**Density and lattice parameter c of crystals of space group R-3c**

The table covers 11 crystals of space group R-3c. Each row gives density and lattice parameter c as calculated with r2SCAN+D3(BJ), using the unnamed code.

<table>
<tr><th>crystal</th><th>density (g/cm³)</th><th>c (Å)</th></tr>
<tr><td>ScAlO3</td><td>4.274</td><td>12.3925</td></tr>
<tr><td>Sr3LiNbO6</td><td>4.981</td><td>11.1128</td></tr>
<tr><td>Sr3LiSbO6</td><td>5.299</td><td>11.1468</td></tr>
<tr><td>AlInO3</td><td>6.418</td><td>12.7819</td></tr>
<tr><td>LaAlO3</td><td>6.579</td><td>13.0679</td></tr>
<tr><td>Zr3O2</td><td>7.144</td><td>15.7962</td></tr>
<tr><td>GaInO3</td><td>7.266</td><td>13.1087</td></tr>
<tr><td>In2O3</td><td>7.287</td><td>14.5057</td></tr>
<tr><td>LiTaO3</td><td>7.459</td><td>13.6459</td></tr>
<tr><td>LiWO3</td><td>7.701</td><td>13.4861</td></tr>
<tr><td>AlBiO3</td><td>8.864</td><td>12.9087</td></tr>
</table>

I see a tendency for the density to be higher in crystals whose lattice parameter c is larger. Zr3O2 and AlBiO3 go against this: Zr3O2 has the larger lattice parameter c (15.7962 Å against 12.9087 Å), yet its density is lower, 7.144 g/cm³ against 8.864 g/cm³.